This exercise uses calculated data for 10 crystals of four elements. The table gives mean nearest-neighbour distance and density, obtained with PBEsol in VASP.

| crystal | mean nearest-neighbour distance (Å) | density (g/cm³) |
|---|---|---|
| ZnHg5SeS5 (P2) | 2.466 | 7.276 |
| MgMn6InC2 (Fm-3m) | 2.084 | 7.177 |
| TiAl2Mo3C2 (P3m1) | 2.260 | 6.551 |
| TiNb2Co8Mo (P3m1) | 2.437 | 9.303 |
| LiGa3Tl3Bi (P4mm) | 2.941 | 9.175 |
| MgMoPb2O6 (I4/m) | 2.071 | 8.414 |
| LuGa2InO6 (Cm) | 1.962 | 7.187 |
| CsKSnCl6 (P4_2/mmc) | 2.698 | 3.200 |
| MgAg2SnSe4 (I-4) | 2.577 | 5.242 |
| Si4GeSnN8 (Pm) | 1.762 | 4.245 |

The largest mean nearest-neighbour distance in the table belongs to LiGa3Tl3Bi, at 2.941 Å. The smallest belongs to Si4GeSnN8, at 1.762 Å. Now we compare the mean nearest-neighbour distance with the density. In this table, no clear relation between them can be seen. A calculation like this cannot settle whether a crystal can be made. Several of the crystals here exist only on paper.